### A table of crystals of space group P-3m1 that contain oxygen and their band gaps

For a first look at crystals of space group P-3m1 that contain oxygen, the table shows the band gaps of 13 of them, as calculated with r2SCAN in VASP 6.6.1. Keep in mind that the structures were first relaxed with PBE+D3(BJ), and only then were the values calculated with another method. The mean atomic mass is worked out from the formula, not from the calculations.

| crystal | mean atomic mass (u) | band gap (eV) |
|---|---|---|
| CdAu2GeO4 | 80 | 0.00 |
| CaLi2SnO4 | 30 | 0.00 |
| ZnAl2SnO6 | 33 | 0.00 |
| CdCu2GeO4 | 47 | 0.00 |
| ZrRe2O8 | 54 | 0.00 |
| CdAg2GeO4 | 58 | 0.00 |
| CaLi2ZrO4 | 26 | 0.62 |
| ZnH2O2 | 20 | 3.03 |
| ZrTe2O8 | 43 | 3.19 |
| ZrMo2O8 | 37 | 3.54 |
| Mg2H2O3 | 14 | 4.74 |
| ZrP2H2O6 | 23 | 4.84 |
| MgH2O2 | 12 | 5.25 |

- There is a tendency here: a larger band gap usually goes along with a lower mean atomic mass.
- Here is one case that does not fit: the band gap is 3.19 eV for ZrTe2O8 and 0.00 eV for CaLi2SnO4, while the mean atomic mass is 43 u for ZrTe2O8 and 30 u for CaLi2SnO4, so ZrTe2O8 has the higher mean atomic mass of the two.
- Averaged over the 4 crystals that contain hydrogen, the band gap is 4.46 eV. Over all the others, it is 0.82 eV.

One caution: these calculations can't show whether every crystal here can be made. Some are only known on paper.